Films with (11-20) faces: mean nearest-neighbour distance and band gap

Using PBE in VASP 6.6.1, the mean nearest-neighbour distance and band gap were calculated for 8 films with (11-20) faces, and these values make up the table below.

| crystal | crystal structure | film | mean nearest-neighbour distance (Å) | band gap (eV) |
|---|---|---|---|---|
| Hf(11-20) | hcp | 8.0 Å | 3.017 | 0.000 |
| ZrTe(11-20) | NiAs type | 3.7 Å | 2.942 | 0.000 |
| Ir(11-20) | hcp | 4.1 Å | 2.515 | 0.000 |
| Al3NiCu(11-20) | P3m1 | 4.1 Å | 2.450 | 0.000 |
| CaMg(11-20) | R-3m | 11.1 Å | 3.374 | 0.000 |
| Al4InAs2P3(11-20) | R3m | 6.0 Å | 2.395 | 0.513 |
| Al2AsP(11-20) | P3m1 | 4.0 Å | 2.340 | 2.096 |
| GaAlN2(11-20) | P3m1 | 6.3 Å | 1.853 | 2.154 |

In most cases, the crystals with a larger mean nearest-neighbour distance are the ones whose band gap is smaller, so the two properties tend to change in opposite directions.